## Maximum shift of a host atom and outward shift of the neighbours across sodium vacancies in crystals that contain oxygen

The table lists the maximum shift of a host atom and outward shift of the neighbours of 6 sodium vacancies in crystals that contain oxygen, which we calculate with MACE-MPA-0 in MACE 0.3.16.

```
crystal,crystal structure,defect,max. shift of a host atom (Å),mean outward shift of neighbours (Å)
Na4SiO4,P-1,"Na vacancy (site 1 of 4), cell of 35 atoms",0.181,0.123
Na2SO4,Cmcm,"Na vacancy (4-fold site), cell of 27 atoms",0.131,0.090
NaLiNb2O6,R3,"Na vacancy, cell of 39 atoms",0.083,0.062
Na2MoO4,spinel,"Na vacancy, cell of 27 atoms",0.169,0.118
Na4SnO3,Cc,"Na vacancy (site 4 of 4), cell of 31 atoms",0.356,0.303
NaTlO2,R-3m,"Na vacancy, cell of 27 atoms",0.127,0.121
```

In most cases, the crystal with the larger maximum shift of a host atom also has the larger outward shift of the neighbours. Compared with the Na vacancy in NaTlO2, the Na vacancy in Na2SO4 has a larger maximum shift of a host atom (0.131 Å against 0.127 Å) but a smaller outward shift of the neighbours (0.090 Å against 0.121 Å), contrary to the trend.